### Crystals that contain tin: Young's modulus and volume per atom

Calculations with SevenNet-l3i5 in SevenNet 0.13.0 supplied the Young's modulus and volume per atom for the 17 crystals that contain tin listed here.

```
crystal         structure  Young's modulus (GPa)  volume per atom (Å³)
CdSnSb2               R3m                   16.9                  36.3
Si5Sn7               P3m1                   41.6                  28.9
Ge3SnTe2S2             Pm                   23.8                  27.1
Sn2SeS             P4/mmm                   58.2                  26.3
Ge4Sn               I-4m2                   53.7                  25.8
Si5GeSn2             P3m1                   76.0                  24.5
Ti3Sn2Sb2            C2/m                   55.8                  22.5
HfSi2SnO8            P2_1                   37.4                  20.5
Ni3AuSn2           P6/mmm                   99.6                  17.2
Fe3SnPb              R-3m                   85.8                  17.0
Lu2Sn2O7             C2/m                   98.1                  15.8
Ba4ZrTiSn2O12      I4/mmm                  227.7                  14.4
CdSnO3               C2/m                   68.9                  14.3
CaSn2PbO6           Fm-3m                  205.9                  13.7
BaSrTiSnO6           Pmm2                  203.2                  13.6
Ti2SnPb3O9          P-3m1                  183.9                  13.2
SiGeSnN4       I2_12_12_1                  202.9                  12.2
```

Of all the entries, Ba4ZrTiSn2O12 shows the highest Young's modulus and CdSnSb2 the lowest: 227.7 GPa against 16.9 GPa. Crystals with a larger volume per atom tend, on the whole, to have a lower Young's modulus. The trend fails for Sn2SeS against HfSi2SnO8: Sn2SeS leads in volume per atom (26.3 Å³ against 20.5 Å³), but its Young's modulus is higher (58.2 GPa against 37.4 GPa). Although their volumes per atom are almost equal (14.4 Å³ for Ba4ZrTiSn2O12, 14.3 Å³ for CdSnO3), the two differ markedly in Young's modulus, at 227.7 GPa and 68.9 GPa. The 4 crystals that contain titanium have a mean Young's modulus of 167.7 GPa, the others one of 82.2 GPa.